With PBE in VASP 6.6.1, the formation energy and maximum atomic spin moment were calculated for 8 crystals of three elements. The results are listed in the table. The column of mean atomic mass comes from the formula, not from the calculations.

| crystal | mean atomic mass (u) | formation energy (eV/atom) | max. spin moment of an atom (μB) |
|---|---|---|---|
| Lu2Mn21C6 (Fm-3m) | 54.33 | -0.02 | 1.9 |
| Fe2PdPt (P4/mmm) | 103.30 | -0.15 | 2.9 |
| TaCrP (Pnma) | 87.97 | -0.68 | 1.3 |
| Mn4Ga5Sn (P4/m) | 68.71 | 0.03 | 3.0 |
| Al3CdNi12 (P4/mmm) | 56.10 | -0.29 | 0.3 |
| Nb4Ni4Ge7 (I4/mmm) | 74.32 | -0.37 | 0.0 |
| Sc4TiMn24 (I-43m) | 53.32 | -0.04 | 0.9 |
| Lu4Ga16Co3 (P4/mmm) | 86.62 | -0.47 | 0.0 |

In most cases, a larger maximum atomic spin moment goes with a higher formation energy. Exceptions may occur. One exception is TaCrP compared with Al3CdNi12: TaCrP has the larger maximum atomic spin moment of the two (1.3 μB against 0.3 μB), yet its formation energy is lower (-0.68 eV/atom against -0.29 eV/atom). The crystals that contain manganese number 3. A mean formation energy of -0.01 eV/atom is found for them, against -0.39 eV/atom for the rest.